Computed band gap and electron affinity for sheets that contain tellurium

The band gap and electron affinity of the 12 sheets that contain tellurium in the following table are calculated values, obtained with LDA as implemented in CP2K 2026.2. The calculations start from structures that had already been relaxed with r2SCAN+D3(BJ).

```
crystal	form	band gap (eV)	electron affinity (eV)
Bi2Sb2Te5Se	single layer	0.67	4.729
Mo2TeS3	2 layers	1.09	4.116
Bi2Te3	single layer	0.88	4.654
Sb6Te7Se2	single layer	0.64	4.651
In2Bi2Sb2Te9	single layer	0.38	4.959
Mo5Te2Se8	2 layers	1.14	3.951
CrSiTe3	2 layers	0.51	4.781
Bi5SbTe9	single layer	0.77	4.676
GaTe	single layer	1.43	3.729
MoTe4Br	single layer	1.09	4.286
GeBiTe3	3 layers	0.49	4.705
Bi3SbTe6	single layer	0.79	4.644
```

The band gap and the electron affinity tend to move in opposite directions: where the band gap is larger, the electron affinity is mostly smaller. Bi5SbTe9 and Sb6Te7Se2 go against this: Bi5SbTe9 has the larger band gap of the two (0.77 eV against 0.64 eV), yet its electron affinity is larger (4.676 eV against 4.651 eV). The band gap is largest for GaTe, at 1.43 eV, and smallest for In2Bi2Sb2Te9, at 0.38 eV.